Listed below are the surface energy and mean nearest-neighbour distance of 7 films with (10-10) faces, as calculated in UPET with PET-OMAD-S+D3(BJ).

```json
[
  {"crystal": "GaAs(10-10)", "crystal structure": "wurtzite", "film": "13.9 Å", "surface energy (J/m²)": 0.858, "mean nearest-neighbour distance (Å)": 2.41},
  {"crystal": "AlP(10-10)", "crystal structure": "wurtzite", "film": "16.6 Å", "surface energy (J/m²)": 1.174, "mean nearest-neighbour distance (Å)": 2.32},
  {"crystal": "SrNiO3(10-10)", "crystal structure": "P6_3mc", "film": "9.3 Å", "surface energy (J/m²)": 0.989, "mean nearest-neighbour distance (Å)": 1.99},
  {"crystal": "ZnO(10-10)", "crystal structure": "wurtzite", "film": "5.6 Å", "surface energy (J/m²)": 1.237, "mean nearest-neighbour distance (Å)": 1.87},
  {"crystal": "AlInO3(10-10)", "crystal structure": "P6_3/mmc", "film": "5.6 Å", "surface energy (J/m²)": 1.306, "mean nearest-neighbour distance (Å)": 1.89},
  {"crystal": "ZnS(10-10)", "crystal structure": "wurtzite", "film": "13.1 Å", "surface energy (J/m²)": 0.745, "mean nearest-neighbour distance (Å)": 2.26},
  {"crystal": "ScGaN2(10-10)", "crystal structure": "R-3m", "film": "3.6 Å", "surface energy (J/m²)": 2.308, "mean nearest-neighbour distance (Å)": 1.98}
]
```

The mean nearest-neighbour distance ranges from 1.87 Å for ZnO(10-10) to 2.41 Å for GaAs(10-10). Crystals with a higher surface energy tend to have a smaller mean nearest-neighbour distance, although the relation is not strict. Compared with ZnO(10-10), ScGaN2(10-10) has the higher surface energy (2.308 J/m² against 1.237 J/m²) and nevertheless the larger mean nearest-neighbour distance (1.98 Å against 1.87 Å), contrary to the tendency.